# Computed mean nearest-neighbour distance, density of states near the Fermi level and formation energy for crystals that contain platinum

The table covers 14 crystals that contain platinum. Each row gives the mean nearest-neighbour distance, density of states near the Fermi level and formation energy as calculated with BEEF-vdW in VASP 6.6.1.

| crystal | structure | mean nearest-neighbour distance (Å) | DOS within 0.2 eV of the Fermi level (states/eV per atom) | formation energy (eV/atom) |
|---|---|---|---|---|
| PtRhMo6 | Pm-3 | 2.562 | 1.26 | -0.03 |
| CuPtMo2 | Pmm2 | 2.692 | 0.63 | -0.03 |
| PtRu2W | Amm2 | 2.661 | 0.83 | -0.06 |
| NbPt2Mo5 | P-4m2 | 2.593 | 1.18 | -0.14 |
| NiPtMo2 | Pmm2 | 2.702 | 0.85 | -0.14 |
| TaPt2Mo5 | P-4m2 | 2.581 | 1.14 | -0.14 |
| Nb2PtW | Amm2 | 2.771 | 1.05 | -0.17 |
| Fe2CoPt5 | I4/mmm | 2.742 | 0.79 | -0.18 |
| TiPt2Mo5 | P-4m2 | 2.560 | 1.15 | -0.20 |
| PtRhMo2 | Pmm2 | 2.752 | 0.63 | -0.25 |
| VPt2 | Immm | 2.710 | 0.75 | -0.51 |
| PdPtSi2 | Pmc2_1 | 2.459 | 0.29 | -0.52 |
| TaPt | P4/mmm | 2.832 | 0.61 | -0.59 |
| PtIrSi2 | Pmc2_1 | 2.424 | 0.16 | -0.68 |

The density of states near the Fermi level ranges from 0.16 states/eV per atom for PtIrSi2 up to 1.26 states/eV per atom for PtRhMo6. There is a tendency for the formation energy to be higher where the density of states near the Fermi level is higher. TiPt2Mo5 has a higher density of states near the Fermi level than CuPtMo2 (1.15 states/eV per atom vs. 0.63 states/eV per atom), yet the formation energy of TiPt2Mo5 is lower: -0.20 eV/atom vs. -0.03 eV/atom.